### Crystals of space group P-1: calculated volume per atom, minimum direct gap, effective electron mass and maximum zone-centre phonon frequency without LO shift

For 7 crystals of space group P-1, the table reports the volume per atom, minimum direct gap, effective electron mass and maximum zone-centre phonon frequency without LO shift. All entries come from rVV10 calculations that we run in the unnamed plane-wave code.

| crystal | volume per atom (Å³) | minimum direct gap (eV) | electron mass (mₑ) | max. phonon at Γ, no LO shift (cm⁻¹) |
|---|---|---|---|---|
| H2SeC10O2F4 | 11.740 | 2.669 | 1.07 | 3192.17 |
| C8NCl4 | 15.619 | 1.131 | 3.30 | 2186.69 |
| TeH5C5N3 | 12.046 | 1.124 | 1.29 | 3335.98 |
| H5C5N3O | 9.341 | 2.292 | 2.11 | 3459.94 |
| HgH4C3I2N | 17.559 | 1.929 | 0.82 | 3066.14 |
| C4S3Cl4 | 20.313 | 1.575 | 1.84 | 1375.51 |
| H15C14SO | 9.195 | 0.743 | 1.86 | 3109.87 |

The largest volume per atom belongs to C4S3Cl4 (20.313 Å³) and the smallest volume per atom to H15C14SO (9.195 Å³). A larger volume per atom mostly goes with a lower maximum zone-centre phonon frequency without LO shift in this set. The trend does not hold for TeH5C5N3 and H15C14SO. Although the volume per atom of TeH5C5N3 is larger (12.046 Å³ against 9.195 Å³), its maximum zone-centre phonon frequency without LO shift is higher (3335.98 cm⁻¹ against 3109.87 cm⁻¹). The 3 crystals that contain oxygen have a mean volume per atom of 10.092 Å³, and the remaining ones a mean volume per atom of 16.384 Å³.